Density, volume per atom and maximum zone-centre phonon frequency without LO shift across crystals that contain nickel

Ran 10 crystals that contain nickel in CP2K 2026.2 with PBE. The table lists the resulting density, volume per atom and maximum zone-centre phonon frequency without LO shift. Not computed: mean atomic mass. It is fixed by the formula.

| crystal | structure | density (g/cm³) | mean atomic mass (u) | volume per atom (Å³) | max. phonon at Γ, no LO shift (cm⁻¹) |
|---|---|---|---|---|---|
| NiAu3 | Cu3Au type | 16.66 | 162 | 16.2 | 167 |
| LuNiP | half-Heusler | 8.68 | 88 | 16.9 | 235 |
| YNi2Ge2 | I4/mmm | 7.09 | 70 | 16.5 | 253 |
| NiGe | CsCl type | 8.19 | 66 | 13.3 | 133 |
| GaNi | CsCl type | 8.53 | 64 | 12.5 | 199 |
| NiRuSi | half-Heusler | 7.41 | 63 | 14.0 | 283 |
| TiNi | P4/mmm | 6.48 | 53 | 13.7 | 209 |
| Ti2Ni | antifluorite | 5.12 | 51 | 16.7 | 249 |
| NiSi | CsCl type | 6.28 | 43 | 11.5 | 224 |
| Al2Ni | P-3m1 | 4.50 | 38 | 13.8 | 350 |

NiAu3 has the highest density in the table, 16.66 g/cm³. Al2Ni has the lowest, 4.50 g/cm³. Sorting by density roughly sorts by mean atomic mass too. A higher density mostly goes with a higher mean atomic mass. GaNi is an exception with respect to YNi2Ge2. Its density is higher (8.53 g/cm³ against 7.09 g/cm³), but its mean atomic mass is lower (64 u against 70 u). The atoms of YNi2Ge2 are heavier than those of GaNi, yet YNi2Ge2 is less dense. They take up more room: 16.5 Å³ per atom against 12.5 Å³. Density is mean atomic mass over volume per atom, so this explains it. Volumes from PBE tend to be slightly larger than measured ones. So densities come out slightly too low.